# Calculated maximum gap near the Fermi level, maximum shift of a host atom and outward shift of the neighbours for gallium vacancies in crystals that contain tellurium

For 7 gallium vacancies in crystals that contain tellurium, the maximum gap near the Fermi level, maximum shift of a host atom and outward shift of the neighbours were computed at the PBEsol level in GPAW and are listed here.

<table>
<tr><th>crystal</th><th>crystal structure</th><th>defect</th><th>max. gap near the Fermi level (eV)</th><th>max. shift of a host atom (Å)</th><th>mean outward shift of neighbours (Å)</th></tr>
<tr><td>Ga2TeSe</td><td>–</td><td>Ga vacancy (next to 1 Ga and 3 Se), sheet, cell of 35 atoms</td><td>0.646</td><td>1.75</td><td>-0.635</td></tr>
<tr><td>GaInTeSe</td><td>–</td><td>Ga vacancy, sheet, cell of 35 atoms</td><td>0.414</td><td>1.81</td><td>-0.561</td></tr>
<tr><td>Ga4TeSeS2</td><td>–</td><td>Ga vacancy (next to 1 Ga, 2 S and 1 Te), sheet, cell of 31 atoms</td><td>1.368</td><td>1.56</td><td>-0.313</td></tr>
<tr><td>Ga6Te3SeS2</td><td>–</td><td>Ga vacancy (next to 1 Ga and 3 Te), sheet, cell of 35 atoms</td><td>0.600</td><td>1.43</td><td>-0.305</td></tr>
<tr><td>Ga6TeSe5</td><td>–</td><td>Ga vacancy (next to 1 Ga, 2 Se and 1 Te), sheet, cell of 35 atoms</td><td>1.255</td><td>1.42</td><td>-0.268</td></tr>
<tr><td>GaTe</td><td>–</td><td>Ga vacancy (site 3 of 3), sheet, cell of 35 atoms</td><td>0.557</td><td>0.83</td><td>-0.247</td></tr>
<tr><td>Ga7Te10</td><td>R32</td><td>Ga vacancy (site 3 of 3), cell of 33 atoms</td><td>0.808</td><td>1.34</td><td>-0.224</td></tr>
</table>

In most cases, the crystals with the larger maximum shift of a host atom showed the smaller outward shift of the neighbours. An exception to this was found in the Ga vacancy in GaInTeSe compared with the Ga vacancy in Ga2TeSe: 1.81 Å against 1.75 Å for the maximum shift of a host atom, which is larger for the Ga vacancy in GaInTeSe, but -0.561 Å against -0.635 Å for the outward shift of the neighbours, which is larger for the Ga vacancy in GaInTeSe. The maximum shift of a host atom ranged from 0.83 Å for the Ga vacancy in GaTe to 1.81 Å for the Ga vacancy in GaInTeSe.